Calculated change in volume per atom and distance to the site's neighbours for point defects in crystals that contain copper

The change in volume per atom and distance to the site's neighbours shown here were calculated for 13 point defects in crystals that contain copper with UPET 0.3.1 at the PET-OMat-S level.

```
crystal	crystal structure	defect	change in volume (%)	mean distance to neighbours (Å)
CuAgS	Pnma	25% Cd	10.49	2.5723
Cu4BrCl3	P3m1	25% Mg	7.06	2.8051
MnCu2SnS4	I-42m	12.5% Br	5.13	2.7914
Al2CuIr	Cmme	Pb-doped, cell of 32 atoms	2.89	2.8257
BaCuP	P6_3/mmc	25% Zn	1.76	2.4349
CuPd2Sn	P4/mmm	25% Pb	1.53	2.8660
AlGaCu2Se4	I-4	Te-doped, cell of 32 atoms	1.49	2.5861
GaCuS2	Cm	Cl-doped, −1% biaxial strain in the (10-10) plane, cell of 32 atoms	1.30	2.4975
Cu	fcc	Ge-doped, cell of 27 atoms	1.28	2.5848
Al6CuAg	Pmmm	Zn-doped, cell of 32 atoms	0.99	2.8050
InCuO2	P6_3/mmc	Pd-doped, cell of 32 atoms	0.39	2.0110
MgAl2Cu	Cmcm	Cd-doped, cell of 48 atoms	0.29	3.0090
InCuSe2	I-42d	25% Ti	-2.13	2.4903
```

CuAgS with 25% Cd has the largest change in volume per atom in the table (10.49 %), and InCuSe2 with 25% Ti has the smallest change in volume per atom (-2.13 %). Across these crystals, the change in volume per atom varies without a clear dependence on the distance to the site's neighbours. CuAgS with 25% Cd and Ge-doped Cu have nearly the same distance to the site's neighbours (2.5723 Å and 2.5848 Å) but clearly different changes in volume per atom (10.49 % and 1.28 %).